The table below lists the formation energy, volume per atom and band gap of 17 crystals that contain aluminium. All values were calculated with r2SCAN using VASP 6.6.1. Calculations of this kind do not show whether all of these crystals can be made, and some of them exist only on paper.

\begin{tabular}{lrrrr}
\hline
crystal & structure & formation energy (eV/atom) & volume per atom (Å³) & band gap (eV) \\
\hline
Al2O3 & Cmc2\_1 & -3.274 & 13.13 & 4.961 \\
Sc3AlO6 & R-3 & -3.682 & 10.94 & 4.636 \\
Y2ScAl8InN12 & Cm & -1.577 & 12.05 & 3.261 \\
TaAl2BiO8 & P2 & -2.572 & 10.43 & 2.085 \\
Al4GaP5 & Imm2 & -0.701 & 20.44 & 1.911 \\
NbAlPb2O6 & Amm2 & -2.399 & 12.31 & 1.851 \\
Al3CuAs2S2 & P-4m2 & -0.771 & 20.51 & 1.638 \\
Al3GaC3 & Pm & -0.104 & 11.64 & 1.537 \\
Al5B2P7 & R3m & -0.442 & 18.02 & 1.434 \\
AlGa3InSb5 & R3m & -0.220 & 30.23 & 0.249 \\
Al3Cu2Rh & Fmm2 & -0.326 & 13.70 & 0.000 \\
Al4TeS3 & Pm-3m & -0.366 & 19.42 & 0.000 \\
Al2Ga3InSb4As2 & C2 & 0.062 & 22.63 & 0.000 \\
Ta2AlCu & Pmmm & -0.091 & 15.70 & 0.000 \\
AlAuSe2 & R3m & -0.434 & 25.82 & 0.000 \\
AlAgSe2 & Amm2 & -0.588 & 25.01 & 0.000 \\
Al6CoNi4Pt & P4/mmm & -0.720 & 12.11 & 0.000 \\
\hline
\end{tabular}

The mean band gap is 3.383 eV among the 4 crystals that contain oxygen and 0.772 eV among the remaining ones. As a rule, though not without exceptions, the crystals with the higher formation energies are those with the smaller band gaps. Comparison of Al3GaC3 with AlAgSe2 shows a departure from this pattern. The formation energy of Al3GaC3 is higher (-0.104 eV/atom compared with -0.588 eV/atom), whereas its band gap is larger (1.537 eV compared with 0.000 eV). A further exception is provided by AlGa3InSb5 and Al6CoNi4Pt. The higher formation energy is found for AlGa3InSb5 (-0.220 eV/atom against -0.720 eV/atom), yet its band gap of 0.249 eV is larger than the 0.000 eV obtained for Al6CoNi4Pt.